## Calculated surface energy and band gap for films with (11-20) faces

For 10 films with (11-20) faces, we calculated the surface energy and band gap with PBEsol in the unnamed code, and the results are collected below.

```
crystal           crystal structure   film  surface energy (J/m²)  band gap (eV)
Zn2SeS(11-20)                  P3m1  3.9 Å                    0.3            3.0
AlGa4P2N3(11-20)                R3m  3.4 Å                    0.5            2.3
AlGa4P5(11-20)                  R3m  7.7 Å                    0.9            1.1
PtTeSe(11-20)                  P3m1  7.8 Å                    1.0            0.0
Al3Ag(11-20)                  P-6m2  4.3 Å                    1.1            0.0
SrPt2Si(11-20)               P6_222  4.1 Å                    1.3            0.0
Si3Ge4C(11-20)                  R3m  5.6 Å                    0.7            0.0
NbSi2(11-20)                 P6_422  4.0 Å                    2.3            0.0
Re3N(11-20)                   P-6m2  4.2 Å                    4.0            0.0
ScInCu(11-20)              P6_3/mmc  9.0 Å                    1.5            0.0
```

Re3N(11-20) has the highest surface energy in the table, at 4.0 J/m², while Zn2SeS(11-20) has the lowest surface energy, at 0.3 J/m². Crystals with a higher surface energy mostly show a smaller band gap, with some exceptions. Comparing AlGa4P5(11-20) and Si3Ge4C(11-20) shows an exception. The surface energy is higher for AlGa4P5(11-20) (0.9 J/m²) than for Si3Ge4C(11-20) (0.7 J/m²). The band gap, however, is larger for AlGa4P5(11-20) (1.1 eV) than for Si3Ge4C(11-20) (0.0 eV).